# Calculated volume per atom and density of crystals of space group C2/m

We calculated the volume per atom and density of 19 crystals of space group C2/m with CHGNet 0.3.0, using the chgnet package, and the results are listed below. The mean atomic mass column is not computed by the method. It is fixed by the formula of each crystal.

```
crystal    volume per atom (Å³)  density (g/cm³)  mean atomic mass (u)
Rb4PdPtC4                  27.0              4.2                 69.14
La4B2N5                    15.2              6.4                 58.84
NbGaO4                     13.0              4.8                 37.77
CaFeClO2                   16.9              3.2                 32.67
ZrTi2N3                    10.5              6.0                 38.16
TaNb3O8                    12.1              6.7                 48.97
Ga2O3                      11.0              5.7                 37.49
In2O3                      13.8              6.7                 55.53
V6O13                      12.1              3.7                 27.03
NbAlO4                     12.2              4.2                 30.65
Mg5ZnO6                     9.7              4.0                 23.57
Ti2VCN2                     9.5              5.5                 31.12
Sc2O3                      12.4              3.7                 27.58
Al2O3                       9.7              3.5                 20.39
Ni2Cu5                     11.4              9.0                 62.16
Mg5Te3Se2                  24.6              4.5                 66.23
FeNi4                      10.8              8.9                 58.12
AlCo                       12.1              5.9                 42.96
Mg2ZnCdO4                  10.9              5.5                 36.30
```

Ni2Cu5 comes out on top in density, at 9.0 g/cm³, while CaFeClO2 sits at the bottom with 3.2 g/cm³. On the whole, a higher density goes with a higher mean atomic mass in this table. Expect some exceptions.

The tendency does not hold for ZrTi2N3 and Rb4PdPtC4. The density of ZrTi2N3 is 6.0 g/cm³ and that of Rb4PdPtC4 is 4.2 g/cm³, but the mean atomic mass of ZrTi2N3 (38.16 u) is lower than that of Rb4PdPtC4 (69.14 u). Density is mean atomic mass over volume per atom, so heavier atoms can be outweighed by a larger volume. That is what happens for Rb4PdPtC4: its volume per atom is 27.0 Å³, against 10.5 Å³ for ZrTi2N3, and this makes it the less dense crystal.